### Data brief: elastic constant C13 and bulk modulus of crystals of three elements

This brief records the elastic constant C13 and bulk modulus calculated for 13 crystals of three elements. All values came from MACE-MPA-0 calculations run in MACE 0.3.16.

```
crystal    structure  C13 (GPa)  bulk modulus (GPa)
TaNbB2          R-3m     193.82              288.37
TiNbN2          P3m1     180.47              223.90
InNi6As       P4/mmm     144.40              174.22
Co2NiCu       P4/mmm     142.04              189.22
Al2RhRu       P4/mmm     113.06              203.81
Co3Cu2Ru        P3m1     105.62              185.81
CdCu7O8         P3m1      97.28              120.13
TiPbN2          R-3m      77.20              132.52
Fe3Mo3Sn2      P-6m2      68.53              117.67
In4CuAu         I422      48.51               60.36
Au2PbO4       I4_1/a      43.19               65.69
YScAs2        P4/mmm      31.12               79.01
Zn6Te5O         P31m      28.34               50.29
```

The elastic constant C13 mostly rose with the bulk modulus across the table. Against this, Al2RhRu had a higher bulk modulus than InNi6As (203.81 GPa and 174.22 GPa), while its elastic constant C13 was lower (113.06 GPa and 144.40 GPa).